The table lists 12 point defects in crystals that contain aluminium together with their density of states near the Fermi level and maximum atomic spin moment, calculated with PBEsol in the unnamed plane-wave code.

```
crystal,crystal structure,defect,DOS within 0.4 eV of the Fermi level (states/eV per atom),max. spin moment of an atom (μB)
Sr2AlMoO6,Fm-3m,"Ta-doped, cell of 40 atoms",0.313,0.525
AlNi3,Cu3Au type,25% Ge,0.923,0.196
MnAl2Si,P6_3/mmc,"Fe-doped, cell of 32 atoms",0.521,2.070
AlFe,CsCl type,"Cr-doped, cell of 32 atoms",1.116,2.376
Al2NiO4,spinel,"Ni vacancy, cell of 27 atoms",0.285,1.722
MnAlFe2,Heusler,"Co-doped, cell of 32 atoms",0.856,2.171
Ti2Al3Co3,R3m,16.7% Cd,1.015,1.899
MnAlGe,P4/nmm,"Sn-doped, cell of 24 atoms",0.544,1.866
AlCoCuRu,I-4m2,"Fe-doped, cell of 32 atoms",1.021,1.737
AlFeCo2,Heusler,"Mn-doped, cell of 32 atoms",0.499,2.746
CrAlMoC,P6_3mc,"Al-on-Mo antisite, cell of 32 atoms",0.711,0.484
ThCr4Al8,I4/mmm,"Th-on-Al antisite (12-fold site), cell of 26 atoms",0.754,0.000
```

The maximum atomic spin moment gives no reliable indication of the density of states near the Fermi level in this set. With respect to the density of states near the Fermi level, the extremes are Cr-doped AlFe at 1.116 states/eV per atom and the Ni vacancy in Al2NiO4 at 0.285 states/eV per atom. The maximum atomic spin moment hardly distinguishes the Ni vacancy in Al2NiO4 from Fe-doped AlCoCuRu (1.722 μB against 1.737 μB). The density of states near the Fermi level, however, is 0.285 states/eV per atom for the Ni vacancy in Al2NiO4 and 1.021 states/eV per atom for Fe-doped AlCoCuRu.